### Effective electron mass, band gap and effective hole mass in crystals of space group C2

Calculations with PBEsol in VASP 6.6.1 provide the effective electron mass, band gap and effective hole mass of the 12 crystals of space group C2 compiled below. Structural relaxation preceded the calculations and was carried out with PBE.

| crystal | electron mass (mₑ) | band gap (eV) | hole mass (mₑ) |
|---|---|---|---|
| YSc4InN6 | 0.3 | 0.67 | 0.44 |
| Zr3Si3N8 | 0.7 | 1.57 | 1.39 |
| GeC2O6 | 0.8 | 4.01 | 2.01 |
| GaInTeSe | 0.5 | 0.36 | 0.44 |
| SiGe3O8 | 0.5 | 3.55 | 2.83 |
| YSc2Al2GaN6 | 0.4 | 1.13 | 0.64 |
| HfSi4Ge2SnO16 | 0.8 | 3.68 | 3.57 |
| Ga3In2N5 | 0.1 | 0.48 | 0.16 |
| Ga3In2P5 | 0.1 | 0.95 | 0.15 |
| Zr3Ge3N8 | 0.7 | 1.59 | 0.94 |
| B3BiO6 | 0.9 | 3.87 | 1.64 |
| Si3Ge2O10 | 0.7 | 4.39 | 2.34 |

Crystals with a larger band gap tend to have a larger effective hole mass. Comparing Ga3In2P5 with GaInTeSe gives a counterexample. The band gap of Ga3In2P5 (0.95 eV) exceeds that of GaInTeSe (0.36 eV), while the effective hole mass of Ga3In2P5 (0.15 mₑ) is smaller than that of GaInTeSe (0.44 mₑ). The smallest effective hole mass in the table is that of Ga3In2P5 (0.15 mₑ), and the largest effective hole mass is that of HfSi4Ge2SnO16 (3.57 mₑ). Band gaps calculated with PBEsol are usually smaller than measured ones.